**Computed densities of states near the Fermi level, crystals of space group P-6m2 that contain tin**

For 11 crystals of space group P-6m2 that contain tin, densities of states near the Fermi level were calculated with PBEsol, using Quantum ESPRESSO. The results are collected below. Unlike the other values, the mean atomic mass comes directly from the formula.

| crystal | mean atomic mass (u) | DOS within 0.2 eV of the Fermi level (states/eV per atom) |
|---|---|---|
| CuAuSn2 | 124 | 0.3 |
| GeSn | 96 | 0.1 |
| Sn2SbI | 122 | 0.2 |
| MnGa2SnO6 | 41 | 0.2 |
| SnPb | 163 | 0.2 |
| Ti2SiSn | 61 | 0.8 |
| CoAg2Sn2 | 102 | 0.4 |
| Pd4GeSn | 103 | 0.5 |
| Cu2AgSn | 88 | 0.4 |
| V6GeSn | 62 | 1.2 |
| ZnAl2SnO6 | 33 | 0.1 |

Knowing the mean atomic mass of a crystal in this table says little about its density of states near the Fermi level.